# Crystals of space group Cm that contain sulfur: band gap, formation energy, density and volume per atom

The table lists band gap, formation energy, density and volume per atom for 15 crystals of space group Cm that contain sulfur. All values were calculated with LDA in CP2K 2026.2.

| crystal | band gap (eV) | formation energy (eV/atom) | density (g/cm³) | volume per atom (Å³) |
|---|---|---|---|---|
| Mg3ZnS4 | 2.65 | -1.30 | 2.578 | 21.46 |
| ScAl2InS6 | 1.36 | -1.28 | 3.401 | 19.82 |
| Al4Se3S | 1.08 | -0.78 | 3.373 | 23.19 |
| MnZnS2 | 0.99 | -0.79 | 4.053 | 18.89 |
| Zn4Te3S | 0.60 | -0.50 | 5.605 | 25.05 |
| Ga4Te3S | 0.47 | -0.41 | 5.315 | 27.09 |
| Mg3Hg2Te3S2 | 0.47 | -0.66 | 5.287 | 28.93 |
| Sn4Se5S3 | 0.43 | -0.38 | 5.681 | 23.53 |
| Mo4Te4Se3S | 0.42 | -0.47 | 7.317 | 22.00 |
| Cu2GeS3 | 0.00 | -0.40 | 4.630 | 17.69 |
| Hg2TeS | 0.00 | -0.19 | 8.031 | 28.99 |
| TiSn2Se2S4 | 0.00 | -0.70 | 4.905 | 21.50 |
| TiSn3Te2Se2S4 | 0.00 | -0.52 | 5.230 | 25.01 |
| SiTe3S | 0.00 | 0.05 | 5.527 | 26.61 |
| Cd3Hg2Te3S2 | 0.00 | -0.34 | 6.633 | 29.67 |

Where the band gap is larger, the formation energy is mostly lower. Compare Ga4Te3S with TiSn2Se2S4. The band gap is 0.47 eV for Ga4Te3S and 0.00 eV for TiSn2Se2S4. The formation energy is -0.41 eV/atom and -0.70 eV/atom. So Ga4Te3S has the larger band gap and yet the higher formation energy. The crystals that contain zinc, 3 of them, have a mean band gap of 1.41 eV. For those that do not, it is 0.35 eV.

Whether each of these crystals can be made is not shown by such calculations. Some are purely hypothetical.